**Point defects in crystals that contain silicon: change in volume per atom, substitution energy, maximum gap near the Fermi level and distance to the site's neighbours**

Values of change in volume per atom, substitution energy, maximum gap near the Fermi level and distance to the site's neighbours for 6 point defects in crystals that contain silicon. They were calculated in the unnamed code with PBEsol.

```
crystal,crystal structure,defect,change in volume (%),substitution energy (eV),max. gap near the Fermi level (eV),mean distance to neighbours (Å)
Zn2SiO4,I-42d,"In-doped, cell of 42 atoms",2.34,1.56,2.29,2.124
ZnSiP2,I-42d,"Sb-doped, cell of 32 atoms",2.48,2.17,0.83,2.546
SiC,zinc blende,"Mg-doped, cell of 54 atoms",1.27,4.42,0.71,2.098
MgSiO3,R-3,"Ga-doped, cell of 40 atoms",1.94,5.12,5.46,1.962
Zr3SiGe2N8,Imm2,"Bi-doped, cell of 28 atoms",2.62,6.76,0.62,2.334
SiO2,P3_221,"Se-doped, cell of 27 atoms",4.38,7.72,4.06,1.838
```

The maximum gap near the Fermi level of Ga-doped MgSiO3 is 5.46 eV, the largest here. The maximum gap near the Fermi level of Bi-doped Zr3SiGe2N8 is 0.62 eV, the smallest here. The distance to the site's neighbours mostly runs against the maximum gap near the Fermi level. A larger maximum gap near the Fermi level tends to mean a smaller distance to the site's neighbours. Compare In-doped Zn2SiO4 with Mg-doped SiC. In-doped Zn2SiO4 has the larger maximum gap near the Fermi level (2.29 eV against 0.71 eV), but its distance to the site's neighbours is larger (2.124 Å against 2.098 Å). Split the table by whether the crystals contain oxygen. The 3 that do have a mean maximum gap near the Fermi level of 3.94 eV. The others average 0.72 eV.

Defects: neutral. Reference for exchanged atoms: the pure elements.